### Maximum atomic spin moment, distance to the site's neighbours, gap between filled and empty levels and change in volume per atom of point defects in crystals that contain silicon

For 8 point defects in crystals that contain silicon, the maximum atomic spin moment, distance to the site's neighbours, gap between filled and empty levels and change in volume per atom were obtained from PBEsol calculations carried out in VASP 6.6.1, and the results are compiled below.

\begin{tabular}{lrrrrrr}
\hline
crystal & crystal structure & defect & max. spin moment of an atom (μB) & mean distance to neighbours (Å) & gap between filled and empty levels (eV) & change in volume (\%) \\
\hline
Mg2SiGeN4 & Pc & Bi-doped, cell of 32 atoms & 0.19 & 2.1966 & 0.10 & 4.0 \\
Y2Si2O7 & P2\_1/c & 12.5\% Zr & 0.62 & 2.1964 & 0.22 & -0.8 \\
Sc2Si2O7 & Fd-3m & Cd-doped, cell of 44 atoms & 0.08 & 2.1409 & 0.00 & 1.3 \\
TiSiC2 & P3m1 & N-doped, cell of 48 atoms & 0.12 & 1.9643 & 0.00 & -0.4 \\
ZrHfSi2O8 & P-4m2 & 6.25\% N & 0.54 & 1.9059 & 0.52 & 0.2 \\
SiGeO4 & Pmn2\_1 & 6.25\% N & 0.55 & 1.8543 & 0.43 & 0.8 \\
HfSiO4 & F-43m & Al-doped, cell of 24 atoms & 0.12 & 1.7475 & 0.00 & -4.3 \\
Si3SnO8 & C2 & Al-doped, cell of 24 atoms & 0.13 & 1.7321 & 0.00 & 11.3 \\
\hline
\end{tabular}

A larger maximum atomic spin moment is generally accompanied by a larger gap between filled and empty levels, although the trend is not strict. This tendency is not followed by Y2Si2O7 with 12.5% Zr and ZrHfSi2O8 with 6.25% N. Although the maximum atomic spin moment of Y2Si2O7 with 12.5% Zr is larger (0.62 μB against 0.54 μB), its gap between filled and empty levels of 0.22 eV is smaller than the 0.52 eV of ZrHfSi2O8 with 6.25% N.